# Crystals that contain aluminium compared by Poisson's ratio, minimum optical phonon frequency and shear modulus

The table below lists the Poisson's ratio, minimum optical phonon frequency and shear modulus of 9 crystals that contain aluminium, all calculated with PBEsol in VASP 6.6.1.

| crystal | structure | Poisson's ratio | min. optical phonon at Γ (cm⁻¹) | shear modulus (GPa) |
|---|---|---|---|---|
| Sc3Al2InN6 | Cm | 0.232 | 137.2 | 141 |
| AlBAsN | P3m1 | 0.227 | 129.2 | 102 |
| Al3NiIrRu | P4mm | 0.262 | 108.8 | 120 |
| Al6As5P | Pm | 0.271 | 65.0 | 40 |
| Al2CuAgO4 | P-6m2 | 0.323 | 62.5 | 71 |
| LaAlInN3 | P3m1 | 0.379 | 62.2 | 43 |
| AlCd2CuTe4 | I-42m | 0.331 | 44.9 | 18 |
| Al2GaIn3P6 | P3m1 | 0.281 | 37.1 | 38 |
| AlIn5As3N3 | P3m1 | 0.329 | 26.4 | 31 |

On the whole, the minimum optical phonon frequency and the Poisson's ratio move in opposite directions: where the minimum optical phonon frequency is higher, the Poisson's ratio is usually lower. The tendency does not hold everywhere. Compared with Al2GaIn3P6, LaAlInN3 has a higher minimum optical phonon frequency (62.2 cm⁻¹ against 37.1 cm⁻¹) but a higher Poisson's ratio (0.379 against 0.281).